Using VASP with PBEsol, the effective hole mass, density, minimum optical phonon frequency and mean nearest-neighbour distance were computed for 16 crystals of space group Immm. The table below summarises the results.

| crystal | hole mass (mₑ) | density (g/cm³) | min. optical phonon at Γ (cm⁻¹) | mean nearest-neighbour distance (Å) |
|---|---|---|---|---|
| NaO | 2.8 | 2.47 | 192.46 | 1.930 |
| Al2GaN3 | 0.7 | 5.29 | 192.19 | 2.030 |
| SiGe3O8 | 1.3 | 5.74 | 167.35 | 1.831 |
| Sc2AlN3 | 0.4 | 4.26 | 125.10 | 2.126 |
| YIn2N3 | 0.4 | 7.58 | 123.00 | 2.324 |
| Ge3SnO8 | 1.3 | 6.34 | 122.46 | 1.906 |
| TiSi2SnO8 | 1.6 | 5.09 | 120.79 | 1.833 |
| SiSn3O8 | 1.4 | 6.40 | 98.81 | 1.905 |
| RbO | 2.5 | 3.88 | 91.13 | 2.148 |
| Mg3Cd2O5 | 1.5 | 5.75 | 89.23 | 2.138 |
| SrZn2O3 | 1.0 | 6.01 | 88.90 | 2.101 |
| Na2PtS2 | 1.1 | 5.14 | 85.55 | 2.594 |
| Hf3TiO8 | 2.0 | 8.31 | 53.78 | 2.008 |
| Sc2TeS2 | 0.2 | 3.87 | 48.68 | 2.608 |
| Cs2PtS2 | 1.0 | 6.24 | 47.88 | 2.811 |
| KIn2Cl3 | 0.6 | 3.37 | -54.90 | 3.114 |

The minimum optical phonon frequency and the mean nearest-neighbour distance generally moved in opposite directions: a higher minimum optical phonon frequency mostly went with a smaller mean nearest-neighbour distance. This tendency did not hold for YIn2N3 and Hf3TiO8. Although YIn2N3 had the higher minimum optical phonon frequency (123.00 cm⁻¹ against 53.78 cm⁻¹), its mean nearest-neighbour distance of 2.324 Å was larger than the 2.008 Å of Hf3TiO8. The minimum optical phonon frequency ranged from -54.90 cm⁻¹ for KIn2Cl3 to 192.46 cm⁻¹ for NaO. Negative entries in the phonon table marked imaginary frequencies. Where one appeared, the structure was not stable in the form that had been computed.